The table lists the density and mean nearest-neighbour distance of 11 crystals that contain cobalt, calculated with PBEsol in VASP. Unlike the other columns, the mean atomic mass requires no calculation beyond the formula.

| crystal | structure | density (g/cm³) | mean nearest-neighbour distance (Å) | mean atomic mass (u) |
|---|---|---|---|---|
| YCo2Ir3 | Cmmm | 14.277 | 2.531 | 130.57 |
| FeCoNiPt | Pm | 12.858 | 2.484 | 92.14 |
| Co2NiPtSi4 | Pm | 8.112 | 2.284 | 60.50 |
| Co2RhRu | R-3m | 11.132 | 2.541 | 80.46 |
| Co2Pt2SiSn3 | Pm | 10.899 | 2.490 | 111.53 |
| Co2Ni3Cu3 | P4mm | 9.382 | 2.442 | 60.57 |
| TiCo2PbO6 | R3 | 7.380 | 1.957 | 46.89 |
| Fe6CoNi | Amm2 | 8.505 | 2.423 | 56.59 |
| FeCoNi3Pt3 | P-4m2 | 14.601 | 2.558 | 109.51 |
| CrCoO4 | Cmcm | 4.649 | 1.709 | 29.15 |
| LiCoSeO | R3m | 5.402 | 2.078 | 40.21 |

Of all entries, FeCoNi3Pt3 reaches the highest density (14.601 g/cm³), while CrCoO4 shows the lowest (4.649 g/cm³). Crystals with a higher density mostly have a larger mean nearest-neighbour distance as well. Counter to this tendency, the mean nearest-neighbour distance of YCo2Ir3 (2.531 Å) is smaller than that of Co2RhRu (2.541 Å), even though the density of YCo2Ir3 is higher (14.277 g/cm³ vs 11.132 g/cm³). Averaged over the 3 crystals that contain oxygen, the density is 5.810 g/cm³, compared with 11.221 g/cm³ for the rest.